# Gap between filled and empty levels, maximum shift of a host atom and defect formation energy of point defects in crystals that contain aluminium

This table holds calculated gap between filled and empty levels, maximum shift of a host atom and defect formation energy for 10 point defects in crystals that contain aluminium. The method is r2SCAN+D3(BJ)-ATM, the unnamed program.

\begin{tabular}{lrrrrr}
\hline
crystal & crystal structure & defect & gap between filled and empty levels (eV) & max. shift of a host atom (Å) & defect formation energy (eV) \\
\hline
Al2InP3 & P3m1 & P vacancy (next to 3 Al and 1 In), −2.4\% biaxial strain in the (0001) plane, cell of 23 atoms & 0.0 & 0.79 & 3.9 \\
ScAlIn2O6 & P-6m2 & Sc vacancy, cell of 39 atoms & 0.3 & 0.63 & 14.0 \\
Sc2AlInO6 & R3 & O vacancy (site 1 of 2), cell of 39 atoms & 2.4 & 0.30 & 6.2 \\
ScZnAlO4 & R3m & O vacancy (next to 1 Al and 3 Zn), −3\% biaxial strain in the (0001) plane, cell of 27 atoms & 3.1 & 0.28 & 4.3 \\
AlGa2InO6 & R3 & In-on-Al antisite, cell of 40 atoms & 3.4 & 0.23 & 4.2 \\
Al3GaO6 & Cm & O vacancy (site 5 of 6), cell of 39 atoms & 3.1 & 0.20 & 7.1 \\
AlGaInSb3 & Imm2 & Ga-on-In antisite, cell of 30 atoms & 0.6 & 0.14 & 0.0 \\
Al4CdP4Se & R3m & P-on-Al antisite (site 1 of 4), cell of 40 atoms & 0.0 & 0.13 & 3.3 \\
AlN & wurtzite & H interstitial, cell of 37 atoms & 0.8 & 0.04 & 3.0 \\
AlIn5As6 & Cm & As-on-In antisite (site 1 of 5), cell of 36 atoms & 0.2 & 0.02 & 2.2 \\
\hline
\end{tabular}

The maximum shift of a host atom mostly rises with the defect formation energy: a higher defect formation energy tends to mean a larger maximum shift of a host atom. Compare the O vacancy in Al3GaO6 with the P vacancy in Al2InP3: defect formation energy 7.1 eV against 3.9 eV, maximum shift of a host atom 0.20 Å against 0.79 Å. The defect formation energy of the O vacancy in Al3GaO6 is higher, and still its maximum shift of a host atom is smaller.

The defects are neutral, and their energies refer to atoms exchanged with the pure elements.